### Calculated effective hole mass and effective electron mass of crystals that contain oxygen

The table lists the effective hole mass and effective electron mass of 13 crystals that contain oxygen, calculated with SCAN in VASP. Input structures were relaxed with PBEsol in a separate step. The mean atomic mass column is obtained from composition alone, not from the calculations.

```
crystal             hole mass (mₑ)  electron mass (mₑ)  mean atomic mass (u)
AlFe2BiO6 (R3)                1.38                1.72                  44.4
YNbO4 (P2/c)                  1.72                2.06                  41.0
ZnGaTlO4 (R3m)                0.84                0.16                  57.6
Na2NbSbO6 (P4/mmm)            1.56                0.26                  35.7
AlGa2InO6 (P-3m1)             1.90                0.27                  37.7
Sr3ZrSn2O9 (Cmmm)             1.16                0.33                  49.0
AlInCdO4 (R3m)                2.66                0.25                  45.5
TiSnPb2O6 (P4/mmm)            0.52                0.30                  67.7
ScGaIn2O6 (R3)                2.03                0.30                  44.0
ScNbPb2O6 (Fm-3m)             0.47                0.28                  64.8
Ba2HfTiO6 (P4/mmm)            1.23                0.68                  59.7
SiGeSn2O8 (Cmm2)              1.54                0.25                  38.8
ZrHf2Pb3O9 (Amm2)             0.58                0.34                  80.9
```

A higher mean atomic mass is mostly accompanied by a smaller effective hole mass. For AlInCdO4 and Na2NbSbO6 the trend does not hold: AlInCdO4 has the higher mean atomic mass (45.5 u, 35.7 u for Na2NbSbO6), and its effective hole mass of 2.66 mₑ is larger than the 1.56 mₑ of Na2NbSbO6. The tendency is also broken by ScGaIn2O6 relative to SiGeSn2O8: mean atomic mass of 44.0 u against 38.8 u, but effective hole mass of 2.03 mₑ against 1.54 mₑ, so the effective hole mass of ScGaIn2O6 is larger despite its higher mean atomic mass. The effective hole mass of AlInCdO4, 2.66 mₑ, is the maximum of the set. The minimum, 0.47 mₑ, belongs to ScNbPb2O6. Crystals that contain indium (3 in total) show a mean effective hole mass of 2.20 mₑ, compared with 1.10 mₑ for the others.

Such calculations give no indication of whether every crystal here can be made. Some are hypothetical.